### Maximum shift of a host atom, defect formation energy and gap between filled and empty levels for fluorine interstitials

The table holds calculated maximum shift of a host atom, defect formation energy and gap between filled and empty levels. It covers 11 fluorine interstitials. The method is r2SCAN, and the program is the unnamed code.

| crystal | crystal structure | defect | max. shift of a host atom (Å) | defect formation energy (eV) | gap between filled and empty levels (eV) |
|---|---|---|---|---|---|
| GeBi2O5 | Cmc2_1 | F interstitial, cell of 33 atoms | 0.863 | -0.8 | 0.38 |
| CsCl | CsCl type | F interstitial, cell of 33 atoms | 0.391 | -0.6 | 1.15 |
| CsRbNi2Cl6 | P-6m2 | F interstitial, cell of 31 atoms | 1.558 | -0.3 | 0.11 |
| Ga3AsN2 | Cmc2_1 | F interstitial, cell of 37 atoms | 0.330 | -1.0 | 0.58 |
| SiGeO4 | C2 | F interstitial, cell of 37 atoms | 0.471 | 0.1 | 1.17 |
| K3Ta2NbO9 | P4/mmm | F interstitial, cell of 31 atoms | 1.222 | 0.8 | 1.94 |
| InN | rock salt | F interstitial, cell of 33 atoms | 1.718 | 1.7 | 0.00 |
| YSc4InN6 | C2 | F interstitial, cell of 37 atoms | 0.359 | 0.7 | 0.00 |
| ZnF2 | P4_2/mnm | F interstitial, cell of 25 atoms | 0.914 | 1.2 | 1.10 |
| BeCd3Se2S2 | Cmm2 | F interstitial, cell of 33 atoms | 2.037 | -1.9 | 0.00 |
| Y3Sc4N7 | C2/m | F interstitial, cell of 43 atoms | 0.341 | -0.6 | 0.00 |

The mean gap between filled and empty levels is 1.16 eV for the 3 crystals that contain oxygen. For the remaining crystals it is 0.37 eV. Knowing the defect formation energy of a crystal here says little about its gap between filled and empty levels. Each defect energy assumes exchange of atoms with the pure elements. No charged defects are considered.